For 14 films with (0001) faces, we calculated the mean nearest-neighbour distance and surface energy with MACE-MPA-0, using MACE. The results are collected in the table below.

```
crystal         crystal structure    film  mean nearest-neighbour distance (Å)  surface energy (J/m²)
CrSi2(0001)                P6_222   4.2 Å                                2.450                   1.67
Al2S3(0001)                  R-3c   5.4 Å                                2.243                   0.46
LiFe6Ge4(0001)               R-3m  19.1 Å                                2.494                   1.42
WMo2(0001)              CdI2 type   5.4 Å                                2.542                   3.24
Ga2O3(0001)                  R-3c  13.4 Å                                1.910                   0.99
La2O3(0001)                 P-3m1  12.1 Å                                2.433                   0.66
NbW4(0001)                   R-3m  13.9 Å                                2.706                   3.92
In3Ni2(0001)                P-3m1  10.5 Å                                2.690                   0.90
Rh2O3(0001)                  R-3c   9.3 Å                                1.970                   0.80
Ti3Al(0001)              P6_3/mmc  11.5 Å                                2.774                   1.75
Sr3CrN3(0001)              P6_3/m  13.1 Å                                2.113                   0.54
In3Ag2(0001)                P-3m1  11.7 Å                                2.936                   0.45
Mg3Au(0001)              P6_3/mmc  17.1 Å                                2.764                   0.78
CaSnO3(0001)                  R-3  15.2 Å                                2.125                   0.88
```

Sorting by the surface energy does not put the mean nearest-neighbour distance in any recognisable order here.